Calculated distance to the site's neighbours and substitution energy for indium-doped crystals

The table below lists the distance to the site's neighbours and substitution energy of 20 indium-doped crystals, all calculated with PBEsol in VASP 6.6.1.

| crystal | crystal structure | defect | mean distance to neighbours (Å) | substitution energy (eV) |
|---|---|---|---|---|
| MoPb2 | P6_422 | In-doped, cell of 27 atoms | 3.2299 | -0.73 |
| MgPb2Te2Se | P3m1 | In-doped, cell of 24 atoms | 3.1239 | 0.42 |
| Nb6BiSb | Pm-3 | In-doped, cell of 32 atoms | 2.9519 | 1.37 |
| Ta3Al5 | P4/mmm | In-doped, cell of 32 atoms | 2.8985 | 0.80 |
| Al2NiAgRu | I4mm | In-doped, cell of 25 atoms | 2.8699 | -0.23 |
| Ti3Ga | P6_3/mmc | In-doped, cell of 24 atoms | 2.8649 | 0.88 |
| ZnAl4Pd | R-3m | In-doped, cell of 24 atoms | 2.7555 | 0.70 |
| SrAl4 | I4/mmm | In-doped, cell of 25 atoms | 2.7492 | 0.00 |
| Ga3Sb2As | Imm2 | In-doped, cell of 30 atoms | 2.7178 | 0.14 |
| Zn3SeS2 | R3 | In-doped, cell of 24 atoms | 2.6452 | 1.54 |
| Cu2HgSiS4 | Pmn2_1 | In-doped, cell of 32 atoms | 2.6315 | 0.11 |
| GaAlAs2 | P-4m2 | In-doped, cell of 32 atoms | 2.6037 | 0.30 |
| ZnBeSi2As4 | I-4 | In-doped, cell of 32 atoms | 2.5784 | 1.18 |
| WMoN2 | P3m1 | In-doped, cell of 36 atoms | 2.3709 | 1.93 |
| SiSnC | P3m1 | In-doped, cell of 24 atoms | 2.2425 | 0.20 |
| NbSiC2 | R3m | In-doped, cell of 28 atoms | 2.2294 | 1.49 |
| ZrHfO4 | Cmmm | In-doped, cell of 24 atoms | 2.1611 | 7.62 |
| AlN | P6_3/mmc | In-doped, cell of 32 atoms | 2.1322 | 4.27 |
| GeO2 | P4_2/mnm | In-doped, cell of 24 atoms | 2.0821 | 2.92 |
| Si3N4 | P6_3/m | In-doped, cell of 28 atoms | 2.0199 | 5.93 |

- The substitution energy is highest for In-doped ZrHfO4, at 7.62 eV, and lowest for In-doped MoPb2, at -0.73 eV.
- There is a general tendency for the substitution energy to be lower where the distance to the site's neighbours is larger, with some exceptions.
- The trend breaks for In-doped Nb6BiSb relative to In-doped Cu2HgSiS4, where a larger distance to the site's neighbours (2.9519 Å rather than 2.6315 Å) comes with a substitution energy that is higher, namely 1.37 eV rather than 0.11 eV.
- For In-doped ZrHfO4 and In-doped AlN the distance to the site's neighbours is practically the same (2.1611 Å and 2.1322 Å), whereas the substitution energy comes out at 7.62 eV and 4.27 eV respectively.

The defects are neutral, and their energies refer to atoms exchanged with the pure elements.